# The band gaps of crystals that contain phosphorus compared

Here we look at 15 crystals that contain phosphorus. Their band gaps, given in the table, come from calculations with PBEsol carried out in VASP. The calculations were done on structures relaxed beforehand with a separate method, PBE. The mean atomic mass is simply obtained from the formula of each crystal, not from the calculations.

| crystal | band gap (eV) | mean atomic mass (u) |
|---|---|---|
| AlPO4 (P2_1) | 5.4 | 20.3 |
| AlBPN (P3m1) | 1.2 | 20.7 |
| Ga2P3H3O9 (P6_3/m) | 5.1 | 22.3 |
| K2NaAlP2 (Ibam) | 1.4 | 31.7 |
| Al3GaP4 (P-43m) | 1.5 | 34.3 |
| TaSbP4O10 (Pc) | 1.6 | 36.7 |
| Al2Ga3P5 (R3m) | 1.5 | 41.8 |
| CrFeCo2P2 (P-62m) | 0.0 | 47.9 |
| AlInAsP (R3m) | 0.6 | 61.9 |
| In7AsP6 (Imm2) | 0.2 | 76.0 |
| In3AsPN (P3m1) | 0.0 | 77.4 |
| GaIn2As2P (Imm2) | 0.0 | 80.0 |
| TaNbP2 (C2) | 0.0 | 84.0 |
| Hf3P2S3 (P-62m) | 0.0 | 86.7 |
| Ba3ZnP2Te (P4/mmm) | 0.2 | 95.3 |

If we split the table, the 3 crystals that contain oxygen come to a mean band gap of 4.0 eV, and the remaining ones to 0.6 eV. Broadly speaking, the crystals with a larger band gap are those with a lower mean atomic mass, though the link is a tendency rather than a rule. A case that runs against it is TaSbP4O10, whose band gap of 1.6 eV exceeds the 1.2 eV of AlBPN, while its mean atomic mass of 36.7 u is higher than the value for AlBPN, 20.7 u. Once more the tendency fails for Ba3ZnP2Te and CrFeCo2P2. Of the two, Ba3ZnP2Te shows the larger band gap, 0.2 eV against 0.0 eV, but Ba3ZnP2Te's mean atomic mass of 95.3 u is higher than the value of 47.9 u obtained for CrFeCo2P2.